The table below lists the minimum optical phonon frequency and elastic constant C13 of 10 crystals that contain carbon. All values were calculated with PET-OMat-S in UPET.

```
crystal,min. optical phonon at Γ (cm⁻¹),C13 (GPa)
TiAlC2 (R-3m),215,157
Zr2Nb2CrC5 (R-3m),102,143
Si7SnC8 (P3m1),69,58
Mg2FeNi4RhC2 (I4/mmm),100,97
ZrTa6C7 (R-3m),64,196
ZrHf2C2N (P3m1),107,130
Co3C (R-3c),120,165
Hf3Ti3Al2C4 (P-3m1),48,72
HfAlWC (P-6m2),57,126
PrRh3C2 (P6/mmm),-61,165
```

We find no clear connection between the minimum optical phonon frequency and the elastic constant C13 for these crystals. The minimum optical phonon frequency is highest for TiAlC2 (215 cm⁻¹) and lowest for PrRh3C2 (−61 cm⁻¹).

As is common practice, imaginary frequencies are listed here as negative numbers. Wherever such a value appears, the structure should be regarded as unstable in this form.